Below are formation energy, mean nearest-neighbour distance and longitudinal speed of sound for 13 crystals that contain tellurium. All values come from PET-OMat-S calculations run in UPET.

```
crystal,structure,formation energy (eV/atom),mean nearest-neighbour distance (Å),longitudinal speed of sound (km/s)
Na3CaYTe4,P-43m,-1.029,3.034,3.2
Mg5Hg2TeS6,R3m,-0.943,2.514,4.3
Mg5HgTe5S,Cm,-0.821,2.713,3.5
Mg2Zn2Te3S,Pmm2,-0.744,2.572,3.9
Mg3Zn2Cd3Te8,Pm,-0.612,2.760,3.4
MgCd3Te4,P-43m,-0.567,2.840,3.2
Zn7CdTe4Se2S2,Pm,-0.557,2.528,3.9
Pb5TeSe4,R-3m,-0.533,3.132,3.0
Pb4Te2SeS,C2/m,-0.474,3.112,3.0
Zn2HgPbTe4,Cm,-0.304,2.752,2.3
HgPb3Te4,Pm-3m,-0.287,3.240,2.7
TiReSnTe6,Cm,-0.239,2.773,2.4
Hg6Te3Se2S,P3m1,-0.144,2.740,2.7
```

- Hg6Te3Se2S and Na3CaYTe4 mark the two ends of the range in formation energy, with −0.144 eV/atom and −1.029 eV/atom.
- Crystals with higher formation energies mostly have lower longitudinal speeds of sound.
- Compare Zn7CdTe4Se2S2 and Na3CaYTe4. With −0.557 eV/atom, the formation energy of Zn7CdTe4Se2S2 is higher than the −1.029 eV/atom of Na3CaYTe4, yet its longitudinal speed of sound, 3.9 km/s, is higher than 3.2 km/s.
- Averaged over the 5 crystals that contain magnesium, the formation energy is −0.737 eV/atom. For the remaining crystals it is −0.446 eV/atom.

Calculations of this kind do not show whether all of these crystals can be made. Some exist only on paper.